**Computed formation energy and mean nearest-neighbour distance of crystals of space group C2/m**

All values in the table come from r2SCAN calculations in the unnamed plane-wave code, and they cover the formation energy and mean nearest-neighbour distance of 10 crystals of space group C2/m.

```
crystal     formation energy (eV/atom)  mean nearest-neighbour distance (Å)
Cd4PbTe5                       −0.4298                                 3.04
SnPb3S4                        −0.6185                                 2.94
Zn6Te5Se                       −0.2678                                 2.74
SrCa4O5                        −3.1513                                 2.38
Co3IrSi8                       −0.4294                                 2.30
Ta2S5                          −0.8390                                 2.29
Ti4Mo3N7                       −1.2701                                 2.09
Sr4VAlO8                       −3.0987                                 2.07
ScAl2Cu3O6                     −2.3578                                 1.88
Ge3SnC4                         0.5852                                 1.80
```

Looking at mean nearest-neighbour distance, Cd4PbTe5 comes out highest at 3.04 Å and Ge3SnC4 lowest at 1.80 Å. I can't see any clear relation between the formation energy and the mean nearest-neighbour distance in this table. With −0.4298 eV/atom for Cd4PbTe5 and −0.4294 eV/atom for Co3IrSi8, the formation energy is close, but the mean nearest-neighbour distance comes out at 3.04 Å and 2.30 Å respectively.